## Basal-plane phonon-limited hole mobility at 300 K and band gap in a set of crystals of three elements

We calculated the basal-plane phonon-limited hole mobility at 300 K and band gap of 10 crystals of three elements with r2SCAN, using VASP 6.6.1, and the results are collected in the table. For the mobility, the bands were fitted to HSE06 in VASP, and the electron–phonon couplings come from a GGA in Quantum ESPRESSO.

| crystal | basal-plane phonon-limited hole mobility at 300 K (cm²/(V s)) | band gap (eV) |
|---|---|---|
| AlPS4 (I-4) | 15.16 | 2.785 |
| Ca3SeS2 (P-3m1) | 35.72 | 2.575 |
| YAgSe2 (P3m1) | 38.21 | 2.133 |
| MgGeN2 (I-42d) | 43.90 | 3.163 |
| BeSiN2 (I-42d) | 66.80 | 4.213 |
| BaAsH (R3m) | 94.19 | 0.958 |
| ZrZnN2 (P3m1) | 137.37 | 2.479 |
| AlInAs2 (I-42d) | 180.07 | 1.298 |
| AlIn2As3 (P3m1) | 541.47 | 0.687 |
| Si2BP (I-42d) | 667.26 | 0.564 |

No crystal in the table exceeds Si2BP in basal-plane phonon-limited hole mobility at 300 K, which reaches 667.26 cm²/(V s) there, and none falls below AlPS4, at 15.16 cm²/(V s). There is an inverse tendency here: a larger band gap usually comes with a lower basal-plane phonon-limited hole mobility at 300 K. The tendency does not always hold. For BeSiN2 the band gap is 4.213 eV, for Ca3SeS2 it is 2.575 eV. The basal-plane phonon-limited hole mobility at 300 K of BeSiN2 is 66.80 cm²/(V s), which is higher than the 35.72 cm²/(V s) of Ca3SeS2.